### Computed values of effective electron mass, band gap and effective hole mass for crystals that contain arsenic

For 11 crystals that contain arsenic, the effective electron mass, band gap and effective hole mass were calculated with r2SCAN, using VASP 6.6.1. The results are given in the table below. The structures entering these calculations were taken from an earlier relaxation with PBE. The column of mean atomic mass requires no calculation, as it is determined by the formula.

\begin{tabular}{lrrrr}
\hline
crystal & electron mass (mₑ) & mean atomic mass (u) & band gap (eV) & hole mass (mₑ) \\
\hline
Al2Ga2Sb3As (Pm) & 0.074 & 79.2 & 0.4 & 0.11 \\
Ga3AlAs4 (Amm2) & 0.052 & 67.0 & 0.8 & 0.12 \\
Al2Ga2SbAs3 (Pm) & 0.077 & 67.5 & 0.6 & 0.14 \\
Ga2In3AsP4 (R3m) & 0.067 & 68.3 & 0.7 & 0.14 \\
CaBe2AsP (C2/m) & 0.438 & 32.8 & 0.9 & 0.25 \\
Al4As3P (R3m) & 0.327 & 45.5 & 1.8 & 0.29 \\
Cu6Hg3As4S12 (R3) & 0.121 & 66.7 & 0.4 & 0.29 \\
Al2AsP (Pm) & 0.318 & 40.0 & 1.7 & 0.31 \\
PbAs2S4 (Pnma) & 0.276 & 69.3 & 1.0 & 0.87 \\
NbSb2AsO10 (Amm2) & 0.482 & 40.8 & 1.7 & 1.82 \\
Li3AsO4 (Pmn2\_1) & 0.619 & 20.0 & 4.8 & 3.03 \\
\hline
\end{tabular}

The effective hole mass is largest for Li3AsO4, at 3.03 mₑ, and smallest for Al2Ga2Sb3As, at 0.11 mₑ. The table shows a tendency for the effective hole mass to be larger in crystals whose effective electron mass is larger. An exception is found in CaBe2AsP and PbAs2S4: although the effective electron mass of CaBe2AsP is larger (0.438 mₑ against 0.276 mₑ), its effective hole mass is smaller than that of PbAs2S4 (0.25 mₑ against 0.87 mₑ). Averaged over the 5 crystals that contain aluminium, the effective hole mass is 0.19 mₑ. For the remaining crystals the mean is 1.07 mₑ.